What follows is a table of distance to the site's neighbours and maximum gap near the Fermi level for 7 point defects in crystals that contain zinc, computed with VASP 6.6.1 at the r2SCAN level.

| crystal | crystal structure | defect | mean distance to neighbours (Å) | max. gap near the Fermi level (eV) |
|---|---|---|---|---|
| MgZn4O5 | I-4m2 | 25% Al | 1.8287 | 1.196 |
| MgZn5O6 | C222 | Cu-doped, cell of 24 atoms | 1.9784 | 0.427 |
| ZnAl2O4 | spinel | 25% Ga | 1.9828 | 3.981 |
| CaZn3O4 | Amm2 | 25% N | 2.0816 | 0.408 |
| ZnSiO3 | R3m | In-doped, cell of 35 atoms | 2.1731 | 2.637 |
| ZnCd3Se4 | P-43m | Ga-doped, cell of 32 atoms | 2.4877 | 1.020 |
| MgZnSe2 | P3m1 | Cl-doped, cell of 36 atoms | 2.6806 | 2.143 |

The distance to the site's neighbours ranges from 1.8287 Å for MgZn4O5 with 25% Al up to 2.6806 Å for Cl-doped MgZnSe2. No clear trend connects the maximum gap near the Fermi level with the distance to the site's neighbours here.